## Summary: volume per atom and band gap of crystals of space group R-3m

I calculated the volume per atom and band gap of 9 crystals of space group R-3m with optB88-vdW, using CP2K, and the values are collected below. The mean atomic mass is taken from the formula and is not an output of the calculations.

```
crystal	mean atomic mass (u)	volume per atom (Å³)	band gap (eV)
CdCl2	61.1	25.25	3.2
LuTlS2	110.9	25.24	1.1
Ca2N	31.4	23.46	0.0
MgAl	25.6	19.90	0.0
RbYO2	51.6	17.16	3.6
B6Bi	39.1	10.95	1.0
B6Sb	26.7	10.44	2.2
B6As	20.0	9.32	2.7
B6P	13.7	8.75	2.5
```

Most crystals with a larger volume per atom also have a higher mean atomic mass. Compared with RbYO2, Ca2N has a larger volume per atom (23.46 Å³ against 17.16 Å³) and still a mean atomic mass that is lower (31.4 u against 51.6 u).

I also see the tendency broken for MgAl against B6Bi. With 19.90 Å³, MgAl has a larger volume per atom than B6Bi (10.95 Å³), while its mean atomic mass (25.6 u) is lower than that of B6Bi (39.1 u). For the 4 crystals that contain boron, the volume per atom averages 9.87 Å³, while the others average 22.20 Å³. The largest volume per atom I found is that of CdCl2 (25.25 Å³). The smallest volume per atom is that of B6P (8.75 Å³).